## Calculated electron affinity, band gap and ionisation energy for films that contain sulfur

For 13 films that contain sulfur, the electron affinity, band gap and ionisation energy were calculated with PBE using VASP 6.6.1, and the results are collected in the table below. The crystal structures were relaxed beforehand with PBEsol, a different method from the one used for the values here.

<table>
<tr><th>crystal</th><th>crystal structure</th><th>film</th><th>electron affinity (eV)</th><th>band gap (eV)</th><th>ionisation energy (eV)</th></tr>
<tr><td>Sn3Se2S(10-10)</td><td>P-3m1</td><td>10.8 Å</td><td>4.2</td><td>0.2</td><td>4.47</td></tr>
<tr><td>Ge5Te4S(010)</td><td>Cm</td><td>6.1 Å</td><td>4.2</td><td>0.5</td><td>4.70</td></tr>
<tr><td>SrSnS3(010)</td><td>Pnma</td><td>7.7 Å</td><td>4.4</td><td>1.1</td><td>5.47</td></tr>
<tr><td>Ge2SnS3(11-20)</td><td>P3m1</td><td>3.8 Å</td><td>3.7</td><td>1.2</td><td>4.88</td></tr>
<tr><td>GaInS2(100)</td><td>Pmn2_1</td><td>9.4 Å</td><td>4.4</td><td>1.3</td><td>5.72</td></tr>
<tr><td>Pb5Te2Se2S(010)</td><td>R3m</td><td>4.4 Å</td><td>3.3</td><td>1.4</td><td>4.73</td></tr>
<tr><td>Zr2SO3(100)</td><td>–</td><td>10 Å, S at the surface</td><td>5.2</td><td>1.4</td><td>6.57</td></tr>
<tr><td>Pb2TeS(010)</td><td>C2/m</td><td>4.4 Å</td><td>3.3</td><td>1.5</td><td>4.77</td></tr>
<tr><td>Cd2SeS(11-20)</td><td>P3m1</td><td>8.4 Å</td><td>4.2</td><td>1.8</td><td>5.95</td></tr>
<tr><td>GeS2(110)</td><td>I-42d</td><td>9.8 Å</td><td>4.6</td><td>2.0</td><td>6.62</td></tr>
<tr><td>MgZn4S5(100)</td><td>I-4</td><td>4.3 Å</td><td>4.1</td><td>2.2</td><td>6.34</td></tr>
<tr><td>ZnS(110)</td><td>zinc blende</td><td>7.6 Å</td><td>3.5</td><td>2.6</td><td>6.03</td></tr>
<tr><td>Mg5Se2S3(010)</td><td>Cm</td><td>4.1 Å</td><td>3.2</td><td>3.4</td><td>6.58</td></tr>
</table>

There is a general tendency for the band gap to be larger where the ionisation energy is higher, although the pattern is not strict. An exception is SrSnS3(010) compared with Pb5Te2Se2S(010): although the ionisation energy of SrSnS3(010) is higher (5.47 eV against 4.73 eV), its band gap is smaller (1.1 eV against 1.4 eV). Although the ionisation energy of Zr2SO3(100) (6.57 eV) is close to that of Mg5Se2S3(010) (6.58 eV), their band gaps differ markedly: 1.4 eV against 3.4 eV. In terms of ionisation energy, GeS2(110) (6.62 eV) and Sn3Se2S(10-10) (4.47 eV) mark the two ends of the range.